To get a feel for how such data can be read, we start from a table of 12 crystals that contain indium. Their mean nearest-neighbour distance, elastic constant C12, elastic constant C44 and density were calculated with MACE-MPA-0 in MACE 0.3.16.

| crystal | structure | mean nearest-neighbour distance (Å) | C12 (GPa) | C44 (GPa) | density (g/cm³) |
|---|---|---|---|---|---|
| InFeCo2 | Heusler | 2.589 | 149.2 | 110 | 9.0 |
| AlIn | CsCl type | 3.052 | 47.3 | 3 | 5.4 |
| In2CdGeBi4 | I-42m | 2.850 | 29.7 | 10 | 6.9 |
| Al3GaIn3P7 | R3m | 2.441 | 55.2 | 31 | 3.6 |
| LaYIn2O6 | P3m1 | 2.290 | 175.2 | 46 | 6.6 |
| CaInAs | P6_3/mmc | 3.092 | 73.0 | 11 | 4.9 |
| InMo4Se8 | F-43m | 2.518 | 56.4 | 36 | 6.6 |
| Ga3In5Au4 | P-43m | 2.810 | 48.5 | 15 | 9.4 |
| Al2In3P5 | R3m | 2.471 | 57.0 | 29 | 3.8 |
| Y4InN5 | R-3m | 2.429 | 88.1 | 88 | 6.2 |
| InB3P4 | P-4m2 | 2.057 | 36.3 | 33 | 3.9 |
| Ga3InO6 | R3 | 1.973 | 152.0 | 66 | 6.5 |

Of all the crystals listed, LaYIn2O6 has the highest elastic constant C12 (175.2 GPa) and In2CdGeBi4 the lowest (29.7 GPa). The elastic constant C12 and the elastic constant C44 generally go up together here: where the elastic constant C12 is higher, the elastic constant C44 is usually higher too. The comparison of CaInAs with InB3P4 goes against the trend. Although CaInAs has the higher elastic constant C12 of the two, 73.0 GPa rather than 36.3 GPa, its elastic constant C44 is lower: 11 GPa against 33 GPa. Another case worth looking at is LaYIn2O6, whose elastic constant C12 of 175.2 GPa is higher than the 149.2 GPa of InFeCo2, while its elastic constant C44 of 46 GPa is nevertheless lower than the 110 GPa we find for InFeCo2. The elastic constant C12 of InFeCo2 (149.2 GPa) is almost equal to that of Ga3InO6 (152.0 GPa), and yet their values of elastic constant C44 are clearly apart: 110 GPa for InFeCo2 and 66 GPa for Ga3InO6.